## Maximum shift of a host atom, maximum gap near the Fermi level, outward shift of the neighbours and maximum atomic spin moment across magnesium vacancies

For 13 magnesium vacancies, we calculated the maximum shift of a host atom, maximum gap near the Fermi level, outward shift of the neighbours and maximum atomic spin moment with r2SCAN in the unnamed plane-wave code, and the results are gathered in the table below.

```
crystal    crystal structure                                      defect  max. shift of a host atom (Å)  max. gap near the Fermi level (eV)  mean outward shift of neighbours (Å)  max. spin moment of an atom (μB)
MgZnO2                  R-3m                Mg vacancy, cell of 63 atoms                          0.171                               3.153                                  0.17                               0.2
MgH2                  rutile                Mg vacancy, cell of 47 atoms                          0.109                               3.762                                  0.05                               0.2
RbMgF3      cubic perovskite                Mg vacancy, cell of 39 atoms                          0.131                               8.404                                  0.13                               0.2
Mg7ZnO8                 Cmmm  Mg vacancy (site 3 of 4), cell of 63 atoms                          0.186                               4.345                                  0.16                               0.2
KMgF3       cubic perovskite                Mg vacancy, cell of 39 atoms                          0.091                               8.279                                  0.08                               0.2
Mg3Zn2O5                R-3m  Mg vacancy (site 2 of 2), cell of 39 atoms                          0.166                               3.388                                  0.13                               0.3
Mg4ZnCdO6                 Pm  Mg vacancy (site 2 of 4), cell of 23 atoms                          0.183                               2.787                                  0.14                               0.4
MgS                     P3m1  Mg vacancy (site 3 of 8), cell of 63 atoms                          0.321                               3.041                                  0.22                               0.4
MgAl2O4               spinel                Mg vacancy, cell of 27 atoms                          0.123                               4.873                                  0.11                               0.4
MgZn2O3               P6_3mc                Mg vacancy, cell of 47 atoms                          0.234                               1.662                                  0.22                               0.4
Mg2ZnCdO4                 Cm  Mg vacancy (site 2 of 2), cell of 31 atoms                          0.713                               1.333                                  0.41                               0.5
MgO                 wurtzite                Mg vacancy, cell of 47 atoms                          0.237                               3.585                                  0.22                               0.5
Na6MgO4               P6_3mc                Mg vacancy, cell of 43 atoms                          0.213                               2.382                                  0.13                               0.6
```

Crystals with a larger maximum shift of a host atom mostly have a smaller maximum gap near the Fermi level, although this is a tendency rather than a strict rule. Compare the Mg vacancy in MgO with the Mg vacancy in Mg4ZnCdO6. Although the maximum shift of a host atom of the Mg vacancy in MgO (0.237 Å) is larger than that of the Mg vacancy in Mg4ZnCdO6 (0.183 Å), the maximum gap near the Fermi level of the Mg vacancy in MgO (3.585 eV) is larger than that of the Mg vacancy in Mg4ZnCdO6 (2.787 eV). The largest maximum gap near the Fermi level in the table belongs to the Mg vacancy in RbMgF3 (8.404 eV). The smallest maximum gap near the Fermi level belongs to the Mg vacancy in Mg2ZnCdO4 (1.333 eV). For the 9 crystals that contain oxygen, the mean maximum gap near the Fermi level comes to 3.056 eV. The remaining crystals average 5.872 eV.